Mean nearest-neighbour distance, Poisson's ratio, elastic constant C12 and Debye temperature of crystals of space group P4/mmm that contain cobalt

Listed here are 8 crystals of space group P4/mmm that contain cobalt with their mean nearest-neighbour distance, Poisson's ratio, elastic constant C12 and Debye temperature, calculated with MACE-MPA-0 in MACE 0.3.16.

| crystal | mean nearest-neighbour distance (Å) | Poisson's ratio | C12 (GPa) | elastic Debye temperature (K) |
|---|---|---|---|---|
| Fe3Co4Ni5 | 2.5030 | 0.31 | 160 | 461.16 |
| TaAlCo2 | 2.5299 | 0.35 | 140 | 366.28 |
| Ti2CoCu | 2.6047 | 0.42 | 125 | 252.82 |
| InFeCo2 | 2.5392 | 0.29 | 111 | 400.78 |
| KGdCo2O6 | 2.0488 | 0.31 | 82 | 484.75 |
| Co7Cu | 2.4707 | 0.29 | 77 | 482.02 |
| Al5Co | 2.6362 | 0.33 | 71 | 438.79 |
| Sc2InCo | 2.8276 | 0.31 | 39 | 317.11 |

Where the Debye temperature is higher, the mean nearest-neighbour distance is usually smaller. An exception is Al5Co. Its Debye temperature is higher than that of TaAlCo2 (438.79 K against 366.28 K), but its mean nearest-neighbour distance is larger: 2.6362 Å against 2.5299 Å.